**Crystals that contain silicon: net spin moments per atom**

For 10 crystals that contain silicon, the table reports the net spin moments per atom. These are calculated values: VASP 6.6.1 was used with r2SCAN throughout. The mean atomic mass depends only on the formula and is listed for reference, not as a calculated result.

| crystal | structure | net moment per atom (μB) | mean atomic mass (u) |
|---|---|---|---|
| TaIr2MoSi2 | Pmc2_1 | 0.13 | 119.6 |
| TaNbIr4Mo2Si4 | Pm | 0.14 | 112.2 |
| NbIr2MoSi2 | Pmc2_1 | 0.14 | 104.9 |
| V4W4Si3Sn | P-43m | 0.37 | 95.2 |
| Ru3Si | Fm-3m | 0.76 | 82.8 |
| NdZn2Si2 | I4/mmm | 0.70 | 66.2 |
| Co6Ni2SiGe3 | Pm | 0.42 | 59.7 |
| V2SiGe | Pmc2_1 | 0.50 | 50.6 |
| Fe3Si | Fm-3m | 1.65 | 48.9 |
| Fe5SiB2 | I4/mcm | 1.41 | 41.1 |

The net spin moment per atom and the mean atomic mass tend to run in opposite directions here: a larger net spin moment per atom usually comes with a lower mean atomic mass. Ru3Si and Co6Ni2SiGe3 go against this tendency. The net spin moment per atom of Ru3Si (0.76 μB) is larger than that of Co6Ni2SiGe3 (0.42 μB), yet its mean atomic mass (82.8 u) is higher than the mean atomic mass of Co6Ni2SiGe3 (59.7 u). The largest net spin moment per atom in the table belongs to Fe3Si, at 1.65 μB. The smallest belongs to TaIr2MoSi2, at 0.13 μB. The 3 crystals that contain molybdenum have a mean net spin moment per atom of 0.14 μB, and the others one of 0.83 μB.